Below are density of states near the Fermi level and work function of 11 films that contain silicon. All values were calculated in SIESTA with revPBE. Geometries come from a prior relaxation with PBE.

| crystal | crystal structure | film | DOS within 0.2 eV of the Fermi level (states/eV per atom) | work function (eV) |
|---|---|---|---|---|
| Pd2SiGe(100) | Pmn2_1 | 7.0 Å | 0.34 | 4.28 |
| NiSi2(110) | fluorite | 9.6 Å | 0.33 | 4.56 |
| NiPtSiGe(010) | Pmc2_1 | 12.0 Å | 0.49 | 4.42 |
| CoNiSi2(001) | P2_1 | 4.5 Å | 0.57 | 4.50 |
| HfPtSi2(010) | Pmn2_1 | 11.5 Å | 0.56 | 3.50 |
| PdPtSi2(010) | Pmc2_1 | 18.2 Å | 0.41 | 4.49 |
| TiCo2MoSi2(100) | Pmn2_1 | 3.6 Å | 1.22 | 4.23 |
| ZrHfW2Si4(010) | – | 10 Å, Hf at the surface | 0.67 | 3.28 |
| Zr3RuW2Si3(010) | – | 12 Å, Si at the surface | 0.75 | 3.41 |
| TiVSi4(001) | P2/c | 8.1 Å | 0.63 | 3.86 |
| HfTiSi2(100) | Pmn2_1 | 7.4 Å | 0.58 | 3.43 |

Where the density of states near the Fermi level is higher, the work function is mostly smaller. Compared with Pd2SiGe(100), CoNiSi2(001) has the higher density of states near the Fermi level (0.57 states/eV per atom against 0.34 states/eV per atom), yet its work function of 4.50 eV is larger than the 4.28 eV of Pd2SiGe(100). TiCo2MoSi2(100) and HfTiSi2(100) also depart from the tendency: the density of states near the Fermi level of TiCo2MoSi2(100) is higher (1.22 states/eV per atom against 0.58 states/eV per atom), but its work function is larger (4.23 eV against 3.43 eV). The 3 crystals that contain hafnium have a mean work function of 3.40 eV, the others one of 4.22 eV. With density of states near the Fermi level values of 0.57 states/eV per atom and 0.56 states/eV per atom, CoNiSi2(001) and HfPtSi2(010) are close, yet their work function differs clearly: 4.50 eV against 3.50 eV. The work function is largest for NiSi2(110) (4.56 eV) and smallest for ZrHfW2Si4(010) (3.28 eV).